We start from 19 films that contain lithium. For each of them the table gives the band gap, ionisation energy and surface energy, calculated at the r2SCAN level with VASP.

| crystal | crystal structure | film | band gap (eV) | ionisation energy (eV) | surface energy (J/m²) |
|---|---|---|---|---|---|
| LiBC(11-20) | P6_3/mmc | 4.1 Å | 0.500 | 4.0 | 3.1 |
| Li2TiO3(010) | C2/c | 4.3 Å | 2.631 | 6.3 | 2.5 |
| LiNbO2(11-20) | P6_3/mmc | 4.3 Å | 0.214 | 3.0 | 2.4 |
| LiGaPb2O6(10-10) | P-31m | 9.3 Å | 0.855 | 6.6 | 1.2 |
| Li4HN(001) | I4_1/a | 12.3 Å | 1.214 | 2.4 | 0.9 |
| LiMgAs(110) | half-Heusler | 8.8 Å | 2.022 | 4.7 | 0.8 |
| Li4PH(001) | I4_1/a | 12.1 Å | 1.699 | 3.5 | 0.7 |
| Li9Bi2Sb(001) | Immm | 14.0 Å | 1.211 | 4.0 | 0.6 |
| LiCoF4(010) | P2_1/c | 4.8 Å | 1.126 | 8.4 | 0.5 |
| Li2CN2(100) | I4/mmm | 5.5 Å | 3.876 | 5.0 | 0.4 |
| Li2GePbS4(100) | I-42m | 6.5 Å | 2.280 | 6.6 | 0.4 |
| NaLiSiH6(110) | F-43m | 5.0 Å | 2.800 | 5.2 | 0.4 |
| Li2S(111) | antifluorite | 6.6 Å | 4.147 | 4.9 | 0.4 |
| LiInSe2(010) | Pna2_1 | 4.2 Å | 2.694 | 6.4 | 0.4 |
| Li2SnF6(10-10) | P-31m | 8.7 Å | 6.532 | 9.3 | 0.4 |
| Li2Se(111) | antifluorite | 17.2 Å | 3.676 | 4.8 | 0.3 |
| Li3AlGa2Se3S3(010) | Cm | 16.5 Å | 1.502 | 5.7 | 0.3 |
| Li2HCl(11-20) | R-3m | 15.0 Å | 4.324 | 5.7 | 0.3 |
| Li3ICl2(110) | I4/mmm | 8.2 Å | 5.705 | 6.8 | 0.0 |

The surface energy ranges from 0.0 J/m² for Li3ICl2(110) to 3.1 J/m² for LiBC(11-20). Compare the surface energy with the band gap: where the first is higher, the second is usually smaller. Li2TiO3(010) and LiCoF4(010) go against this. The surface energy is higher for Li2TiO3(010) (2.5 J/m²) than for LiCoF4(010) (0.5 J/m²), whereas the band gap of Li2TiO3(010), 2.631 eV, is larger than that of LiCoF4(010), 1.126 eV.